### Density of states near the Fermi level and Fermi velocity for a set of crystals of space group P4/mmm

We calculated the density of states near the Fermi level and Fermi velocity of 8 crystals of space group P4/mmm with PBE, using GPAW, and collected the results in the table below.

```
crystal  DOS within 0.2 eV of the Fermi level (states/eV per atom)  mean Fermi velocity (×10⁵ m/s)
Sc2ZnSi                                                      0.735                            2.86
AlNi                                                         0.425                            7.24
NbAu                                                         0.993                            5.11
CoNiW2                                                       1.155                            2.79
Co3Cu                                                        1.072                            2.91
VClF2                                                        0.856                            1.66
InCuPt2                                                      0.270                            5.74
Zn2CuAg                                                      0.255                           11.99
```

Broadly speaking, the crystals whose density of states near the Fermi level is higher are the ones whose Fermi velocity is lower. For NbAu against Sc2ZnSi it works the other way: the higher density of states near the Fermi level belongs to NbAu (0.993 states/eV per atom against 0.735 states/eV per atom), but the Fermi velocity of NbAu is higher (5.11 ×10⁵ m/s against 2.86 ×10⁵ m/s). The density of states near the Fermi level is highest for CoNiW2 (1.155 states/eV per atom) and lowest for Zn2CuAg (0.255 states/eV per atom).